**Effective electron mass and density of crystals of four elements**

Using VASP 6.6.1 with r2SCAN, we computed the effective electron mass and density of 10 crystals of four elements. The table summarizes the results.

\begin{tabular}{lrrr}
\hline
crystal & structure & electron mass (mₑ) & density (g/cm³) \\
\hline
Al3GaSb3P & R3m & 0.151 & 4.22 \\
BeCd5Se3S3 & P3m1 & 0.150 & 4.95 \\
Ga3In3As5P & P1 & 0.036 & 5.31 \\
GaCd2AuS4 & I-42m & 0.120 & 5.53 \\
BaSrZr2O6 & P4/mmm & 0.515 & 5.73 \\
ScInCdO4 & R3m & 0.272 & 5.76 \\
YScGa2N4 & Cm & 0.219 & 5.88 \\
YSc2In2N5 & Imm2 & 0.328 & 6.29 \\
Bi2Se2IBr & Pmn2\_1 & 0.345 & 6.49 \\
SrCaPt2O6 & P-6m2 & 0.885 & 7.44 \\
\hline
\end{tabular}

In this set, the effective electron mass is largest for SrCaPt2O6 (0.885 mₑ) and smallest for Ga3In3As5P (0.036 mₑ). Broadly, a larger effective electron mass goes with a higher density in this set. Compare Al3GaSb3P and Ga3In3As5P: Al3GaSb3P has the larger effective electron mass, 0.151 mₑ against 0.036 mₑ, yet its density of 4.22 g/cm³ is lower than the 5.31 g/cm³ found for Ga3In3As5P. The 3 crystals that contain oxygen have a mean effective electron mass of 0.557 mₑ, the others 0.193 mₑ.